# Poisson's ratio, formation energy and static permittivity of crystals that contain cadmium

The following table holds calculated values. It gives the Poisson's ratio, formation energy and static permittivity for 10 crystals that contain cadmium. The calculations used PBEsol in VASP 6.6.1.

| crystal | Poisson's ratio | formation energy (eV/atom) | static relative permittivity |
|---|---|---|---|
| Sc2CdO4 (spinel) | 0.3345 | -2.9235 | 16.5 |
| MgAl4CdO8 (F-43m) | 0.3121 | -2.8029 | 8.8 |
| ZnCdC2O6 (R-3) | 0.3325 | -1.4620 | 9.8 |
| Mg2CdC3N6 (C2/m) | 0.3738 | -0.4462 | 9.7 |
| Cd2MoSiO7 (Cm) | 0.3517 | -1.9439 | 10.8 |
| GaInCdS4 (P222) | 0.2982 | -0.6365 | 9.8 |
| MgCdSeS (Cm) | 0.3679 | -0.9454 | 8.4 |
| MgZn2Cd3S6 (C2) | 0.3533 | -0.8030 | 9.0 |
| Zn3CdSeS3 (P3m1) | 0.3323 | -0.7108 | 9.6 |
| Zn3CdSeS3 (Pm) | 0.3296 | -0.7178 | 9.4 |

No clear link between the static permittivity and the Poisson's ratio appears in this table. The Poisson's ratio ranges from 0.2982 for GaInCdS4 to 0.3738 for Mg2CdC3N6.

Mg2CdC3N6 has a static permittivity of 9.7, close to the 9.8 of GaInCdS4. Its Poisson's ratio of 0.3738 is clearly apart from the 0.2982 of GaInCdS4. Consider the 4 crystals that contain magnesium. Their Poisson's ratio has a mean of 0.3518. The other crystals have a mean Poisson's ratio of 0.3298.